The following table holds calculated values of the Fermi velocity and density of states near the Fermi level for 8 crystals that contain zirconium. The calculations were done with r2SCAN in Quantum ESPRESSO 7.5. Structural relaxation had been carried out beforehand with PBE. The mean atomic mass is listed for reference. It follows from the formula and is not a result of the calculations.

| crystal | mean Fermi velocity (×10⁵ m/s) | DOS within 0.2 eV of the Fermi level (states/eV per atom) | mean atomic mass (u) |
|---|---|---|---|
| ZrRu2W (P4/mmm) | 3.6 | 0.92 | 119.30 |
| ZrRu2Mo (P4/mmm) | 3.3 | 1.12 | 97.33 |
| ZrWN2 (P-3m1) | 3.7 | 0.28 | 75.77 |
| ZrSi (Cmmm) | 4.7 | 0.41 | 59.65 |
| ZrN (rock salt) | 10.4 | 0.33 | 52.62 |
| ZrTiSi2 (Pmm2) | 4.6 | 0.47 | 48.82 |
| ZrTiN2 (R-3m) | 6.9 | 0.39 | 41.78 |
| ZrTiN2 (P4/mmm) | 7.4 | 0.41 | 41.78 |

The Fermi velocity ranges from 3.3 ×10⁵ m/s for ZrRu2Mo to 10.4 ×10⁵ m/s for ZrN. The mean atomic mass and the Fermi velocity broadly run in opposite directions: the crystals with a higher mean atomic mass mostly have a lower Fermi velocity. Against this tendency, ZrN has a higher mean atomic mass than ZrTiN2 (R-3m) (52.62 u against 41.78 u) and still a higher Fermi velocity (10.4 ×10⁵ m/s against 6.9 ×10⁵ m/s). A mean Fermi velocity of 7.1 ×10⁵ m/s is found for the 4 crystals that contain nitrogen, compared with 4.0 ×10⁵ m/s for the rest.